Table of Debye temperature, elastic constant C44 and shear modulus for crystals that contain mercury

For 19 crystals that contain mercury, the Debye temperature, elastic constant C44 and shear modulus were calculated with Stillinger-Weber, using LAMMPS 22 Jul 2025. The table collects the results.

<table>
<tr><th>crystal</th><th>structure</th><th>elastic Debye temperature (K)</th><th>C44 (GPa)</th><th>shear modulus (GPa)</th></tr>
<tr><td>Hg6Te5S</td><td>P-4m2</td><td>145.21</td><td>18.7</td><td>15.36</td></tr>
<tr><td>CdHg5Te6</td><td>P31m</td><td>145.56</td><td>13.8</td><td>15.28</td></tr>
<tr><td>Hg6TeSe4S</td><td>P3m1</td><td>161.35</td><td>16.7</td><td>17.71</td></tr>
<tr><td>HgCdTe2</td><td>P6_3mc</td><td>161.45</td><td>15.4</td><td>17.09</td></tr>
<tr><td>HgSe</td><td>wurtzite</td><td>166.01</td><td>17.0</td><td>18.83</td></tr>
<tr><td>HgZnTe2</td><td>R3m</td><td>166.40</td><td>13.7</td><td>17.08</td></tr>
<tr><td>Cd2HgTe3</td><td>I-4m2</td><td>169.92</td><td>21.3</td><td>17.98</td></tr>
<tr><td>Zn3Hg2Te5</td><td>I-4m2</td><td>172.40</td><td>19.3</td><td>17.49</td></tr>
<tr><td>Hg4Se3S</td><td>P-4m2</td><td>173.83</td><td>24.1</td><td>19.96</td></tr>
<tr><td>ZnCd2HgTe4</td><td>P3m1</td><td>177.92</td><td>15.7</td><td>18.57</td></tr>
<tr><td>ZnHg3Se4</td><td>P3m1</td><td>181.83</td><td>16.5</td><td>20.23</td></tr>
<tr><td>Hg4SeS3</td><td>P-43m</td><td>192.18</td><td>27.5</td><td>22.68</td></tr>
<tr><td>Cd5HgTe4Se2</td><td>P3m1</td><td>193.46</td><td>19.2</td><td>21.15</td></tr>
<tr><td>Hg5SeS4</td><td>R3m</td><td>194.20</td><td>20.7</td><td>22.98</td></tr>
<tr><td>Zn5HgTeS5</td><td>P3m1</td><td>195.12</td><td>19.4</td><td>13.41</td></tr>
<tr><td>Zn4HgS5</td><td>I-4m2</td><td>249.22</td><td>22.0</td><td>20.71</td></tr>
<tr><td>Cd5Hg3SeS7</td><td>P3m1</td><td>264.07</td><td>29.6</td><td>32.91</td></tr>
<tr><td>ZnCd2HgS4</td><td>P-4m2</td><td>281.24</td><td>33.0</td><td>32.09</td></tr>
<tr><td>Zn2Cd2HgS5</td><td>R3m</td><td>304.51</td><td>29.6</td><td>35.19</td></tr>
</table>

- Of all entries, Zn2Cd2HgS5 shows the highest Debye temperature and Hg6Te5S the lowest Debye temperature.
- In general, the shear modulus is higher where the Debye temperature is higher, though not in every case.
- Zn5HgTeS5 and HgSe go against the tendency. With 195.12 K against 166.01 K, the Debye temperature of Zn5HgTeS5 is higher, while its shear modulus, 13.41 GPa, is lower than that of HgSe, 18.83 GPa.